This table brings together 13 crystals of space group R32 and their elastic constant C44 and elastic constant C11. The numbers come from MACE-MPA-0 calculations run in MACE.

```
crystal     C44 (GPa)  C11 (GPa)
AlInS3          24.95     129.94
LaIn2BO6        15.96     144.40
Sc2PbB2O7        8.87      96.35
AlInSe3         15.04      93.43
Ta3Nb3Pb2       64.16     225.62
YInO3           56.27     239.93
CrSbO3          16.35     190.74
Zr3Hf3C2N2      91.02     350.47
ScGaO3          68.35     304.91
Hf3Nb3Si2       83.21     275.74
AlInO3          79.93     331.59
LuAl2BO6         2.15     211.06
LaY3B4O12       19.00     190.59
```

On the whole, crystals with a higher elastic constant C44 also have a higher elastic constant C11, though not every pair follows this. Not every crystal fits, though. AlInS3 has a higher elastic constant C44 than LuAl2BO6 (24.95 GPa against 2.15 GPa), yet a lower elastic constant C11 (129.94 GPa against 211.06 GPa). The series AlInO3 331.59 GPa, AlInS3 129.94 GPa, AlInSe3 93.43 GPa changes only one element, each time to the next one down the group, and the elastic constant C11 goes down every time.